**Table of elastic constant C12, mean nearest-neighbour distance, elastic constant C13 and elastic constant C44 for crystals that contain selenium**

Here are 7 crystals that contain selenium with their elastic constant C12, mean nearest-neighbour distance, elastic constant C13 and elastic constant C44. The values were calculated with PET-OMat-S, using UPET.

| crystal | structure | C12 (GPa) | mean nearest-neighbour distance (Å) | C13 (GPa) | C44 (GPa) |
|---|---|---|---|---|---|
| Be2CdHgSe4 | P3m1 | 35.7 | 2.356 | 35.6 | 23.17 |
| Zn5CdSe2S4 | P3m1 | 45.0 | 2.389 | 35.4 | 23.61 |
| Zn2HgSeS2 | P3m1 | 38.2 | 2.431 | 35.6 | 22.00 |
| LiGaSe2 | I-42d | 23.4 | 2.475 | 29.4 | 26.74 |
| ZnCrSe2 | P3m1 | 45.6 | 2.492 | 42.0 | 7.33 |
| Cr2TeSe | P-3m1 | 51.9 | 2.758 | 40.1 | 19.55 |
| GePb3Se4 | P4/mmm | 52.0 | 2.964 | 14.4 | 13.29 |

The elastic constant C44 and the elastic constant C12 mostly move in opposite directions here, with a higher elastic constant C44 usually meaning a lower elastic constant C12. The tendency does not hold for Zn5CdSe2S4 and Be2CdHgSe4. Although Zn5CdSe2S4 has a higher elastic constant C44 (23.61 GPa against 23.17 GPa), its elastic constant C12 (45.0 GPa) is higher than that of Be2CdHgSe4 (35.7 GPa). Keep in mind that calculations like these don't tell us whether all of these crystals can actually be made. Some of them exist only on paper.